### Data brief: electron affinity and band gap of films with (010) faces

Below are 8 films with (010) faces with their electron affinity and band gap. All values were calculated with HSE06@PBE using GPAW 26.7.0. Each structure had first been relaxed with PBE.

| crystal | crystal structure | film | electron affinity (eV) | band gap (eV) |
|---|---|---|---|---|
| TlAgTe(010) | Pnma | 7.4 Å | 3.633 | 1.492 |
| Al3GaAs3P(010) | Cm | 10.0 Å | 4.214 | 1.506 |
| Ca4AsPI2(010) | C2/m | 4.4 Å | 2.248 | 2.193 |
| Ga2S3(010) | Cc | 13.1 Å | 4.130 | 2.731 |
| Zn3TeSeS(010) | Cm | 6.1 Å | 3.362 | 2.916 |
| GaAl3N4(010) | Cm | 4.7 Å | 3.312 | 2.971 |
| HfGeO4(010) | Cmmm | 6.7 Å | 5.144 | 3.673 |
| BaI2(010) | Pnma | 8.2 Å | 2.652 | 4.672 |

No clear link between the electron affinity and the band gap appears in these data. The largest electron affinity belongs to HfGeO4(010) and the smallest electron affinity to Ca4AsPI2(010).